Calculated Fermi velocity and lattice parameter a for crystals of space group P3m1 that contain selenium

This brief covers 6 crystals of space group P3m1 that contain selenium. Their Fermi velocity and lattice parameter a were calculated with LDA, run in Quantum ESPRESSO 7.5.

```
crystal	mean Fermi velocity (×10⁵ m/s)	a (Å)
ZrTeSe	4.51	3.758
InCoTeSe	4.48	3.695
PtSeS	4.34	3.652
TiTeSe	3.95	3.542
TiSeS	3.94	3.373
WTeSe	3.47	3.340
```

The lattice parameter a and the Fermi velocity put the crystals in exactly the same order.